**Crystals that contain platinum: calculated shear modulus, elastic constant C12 and transverse speed of sound**

The shear modulus, elastic constant C12 and transverse speed of sound shown in the table for 16 crystals that contain platinum are not measured but computed, using PBEsol as implemented in VASP.

| crystal | shear modulus (GPa) | C12 (GPa) | transverse speed of sound (km/s) |
|---|---|---|---|
| NiPt2Sn (P4/mmm) | 82 | 178.7 | 2.28 |
| TaAlPt2 (P4/mmm) | 68 | 192.6 | 2.03 |
| VPt (P4/mmm) | 158 | 74.5 | 3.26 |
| Ba2AuPtAs2 (P-6m2) | 32 | 67.9 | 1.92 |
| Pt4Mo (I4/m) | 128 | 211.8 | 2.56 |
| LaPtBi (half-Heusler) | 37 | 56.5 | 1.82 |
| FeNiPt2 (P4/mmm) | 107 | 203.7 | 2.60 |
| Fe6CoPt (P4/mmm) | 90 | 98.6 | 2.95 |
| Al3Pt (P-6m2) | 30 | 92.2 | 2.03 |
| CaPt2 (cubic Laves) | 68 | 117.6 | 2.28 |
| Ti2PtMo (Heusler) | 96 | 128.8 | 3.00 |
| Ta2Al3Pt (R-3m) | 123 | 97.8 | 3.26 |
| Pt3Pb (Cu3Au type) | 52 | 180.6 | 1.63 |
| CuPtIrRu (P4mm) | 148 | 128.8 | 2.95 |
| Na2PtH4 (I4/mmm) | 13 | 10.5 | 1.71 |
| Al5Ni4Pt (P4/mmm) | 69 | 149.1 | 3.00 |

Of all the crystals in the table, VPt has the highest shear modulus, at 158 GPa, whereas Na2PtH4 has the lowest shear modulus, at 13 GPa. The table suggests that the transverse speed of sound follows the shear modulus in the same direction, so that a higher shear modulus generally goes along with a higher transverse speed of sound. Compare Pt4Mo with Al5Ni4Pt: Pt4Mo has the higher shear modulus, 128 GPa against 69 GPa, while its transverse speed of sound of 2.56 km/s is lower than the 3.00 km/s of Al5Ni4Pt. A close similarity in shear modulus does not guarantee one in transverse speed of sound. TaAlPt2 (68 GPa) and Al5Ni4Pt (69 GPa) are a case in point, with a transverse speed of sound of 2.03 km/s and 3.00 km/s.